The table lists the substitution energy and distance to the site's neighbours of 14 point defects in crystals that contain molybdenum, calculated with rev-vdW-DF2 in VASP 6.6.1.

| crystal | crystal structure | defect | substitution energy (eV) | mean distance to neighbours (Å) |
|---|---|---|---|---|
| Mo4Te3SeS4 | P3m1 | Sb-doped, cell of 36 atoms | 0.68 | 2.77 |
| PtMoTeSe3 | P3m1 | Bi-doped, cell of 24 atoms | 0.98 | 2.88 |
| TiMo3Te5Se3 | P3m1 | Bi-doped, cell of 36 atoms | 1.71 | 2.90 |
| TiMoTe2Se2 | P3m1 | Br-doped, cell of 24 atoms | -1.28 | 2.65 |
| WMoTeS3 | P3m1 | As-doped, cell of 24 atoms | 1.57 | 2.56 |
| TaMoTe2Se2 | P-6m2 | Cl-doped, cell of 24 atoms | -0.76 | 2.48 |
| TaReMo2S8 | Pmm2 | Br-doped, cell of 24 atoms | 0.19 | 2.62 |
| WMoO6 | Pm | Ta-doped, cell of 32 atoms | -0.20 | 1.95 |
| Mo2Te2SeS | P3m1 | Sb-doped, cell of 24 atoms | 3.06 | 2.93 |
| NbMoSe4 | P-6m2 | Cl-doped, cell of 24 atoms | -1.15 | 2.57 |
| TiMoTe3Se | P3m1 | Br-doped, cell of 24 atoms | 0.39 | 2.64 |
| NbMoTe2Se2 | P-6m2 | In-doped, cell of 24 atoms | 2.37 | 2.94 |
| WMoSe2S2 | P3m1 | Sb-doped, cell of 24 atoms | 1.93 | 2.79 |
| TaMoSe4 | P-6m2 | W-doped, cell of 24 atoms | 0.38 | 2.55 |

- In general, the distance to the site's neighbours is larger where the substitution energy is higher.
- W-doped TaMoSe4 and Br-doped TiMoTe2Se2 run against this tendency. The substitution energy is 0.38 eV for W-doped TaMoSe4 and -1.28 eV for Br-doped TiMoTe2Se2, but the distance to the site's neighbours of W-doped TaMoSe4, 2.55 Å, is smaller than that of Br-doped TiMoTe2Se2, 2.65 Å.
- The 5 crystals that contain sulfur have a mean substitution energy of 1.49 eV. For the others, the mean is 0.27 eV.

All defects are treated as neutral. Their energies are given for atoms exchanged with the pure elements.